Elastic constant C33, elastic constant C44 and elastic constant C13 of crystals of three elements

The elastic constant C33, elastic constant C44 and elastic constant C13 given here for 11 crystals of three elements came from PBE+D3(BJ) calculations run in the unnamed code.

```
crystal	structure	C33 (GPa)	C44 (GPa)	C13 (GPa)
Hf2SeS3	P3m1	43.53	12.3	8.2
TiTeSe	P3m1	55.00	21.7	17.2
ReTeS	P6_3mc	69.44	21.5	34.3
Zn2BrCl3	P3m1	23.14	5.0	7.8
NbSnS4	P-3m1	43.51	15.2	13.3
MoSeS	P3m1	64.10	21.1	12.2
Hf2SnSe6	P-3m1	40.50	11.3	10.3
Zr2Hf3Se10	P-3m1	47.39	14.5	9.0
TiAsCl	P3m1	45.54	12.9	9.8
Mo2Te3Se	P3m1	68.40	27.6	15.3
TaSnSe4	P-3m1	46.80	13.8	14.1
```

The highest elastic constant C44 in the table belonged to Mo2Te3Se (27.6 GPa), the lowest to Zn2BrCl3 (5.0 GPa). Where the elastic constant C33 was higher, the elastic constant C44 was mostly higher too.

Not every pair followed it. TiAsCl had a higher elastic constant C33 than NbSnS4 (45.54 GPa against 43.51 GPa), but an elastic constant C44 of 12.9 GPa, which was lower than the 15.2 GPa of NbSnS4. The 3 crystals that contain tellurium had a mean elastic constant C44 of 23.6 GPa, the others one of 13.3 GPa.